Table: mean nearest-neighbour distance and density of crystals that contain silicon

For 7 crystals that contain silicon, the mean nearest-neighbour distance and density were calculated with PBEsol in the unnamed plane-wave code. The results are given below.

```
crystal,structure,mean nearest-neighbour distance (Å),density (g/cm³)
ZrHf2NbSi4,Pmmm,2.67,8.098
Pd4Si3Ge,R3,2.55,8.417
SiGe4SnPb2,I-4,2.53,6.353
TiVSi3Ge,C222,2.51,5.236
Ti3Cd2Ni3Si,Amm2,2.45,7.332
Si7Sn,Cm,2.38,3.034
CuAgSi4P6,Cm,2.24,3.535
```

Of the crystals in the table, ZrHf2NbSi4 has the largest mean nearest-neighbour distance, at 2.67 Å, and CuAgSi4P6 has the smallest mean nearest-neighbour distance, at 2.24 Å. In general, a larger mean nearest-neighbour distance goes with a higher density in this table. One exception is ZrHf2NbSi4 compared with Pd4Si3Ge. Its mean nearest-neighbour distance of 2.67 Å exceeds the 2.55 Å of Pd4Si3Ge, while its density of 8.098 g/cm³ is lower than the 8.417 g/cm³ of Pd4Si3Ge.